The following table reports calculated work function and surface energy for 10 films that contain niobium, obtained with PBEsol in VASP.

```
crystal          crystal structure    film  work function (eV)  surface energy (J/m²)
ZrNb(001)                   P2_1/m   5.7 Å                3.38                    1.9
HfNbCN(11-20)                  R3m   9.5 Å                3.41                    3.1
NbVC2(11-20)                 P-6m2   4.4 Å                3.83                    2.7
NbP2(100)                     C2/m   3.9 Å                4.02                    2.3
Ti2NbAl3(10-10)              P-3m1   7.8 Å                4.09                    2.1
Nb3Te4(0001)                P6_3/m   3.6 Å                4.27                    0.6
Ta2NbGe6(001)                 C222  20.3 Å                4.41                    2.0
NbSeBr(001)                  F-43m   5.2 Å                4.61                    0.3
Nb2WMo(010)                   Cmmm   6.8 Å                4.76                    2.9
TaNbN2(100)                   Imm2   7.2 Å                4.81                    3.6
```

The surface energy ranges from 0.3 J/m² for NbSeBr(001) to 3.6 J/m² for TaNbN2(100). The surface energy and the work function vary largely independently of one another in the present data.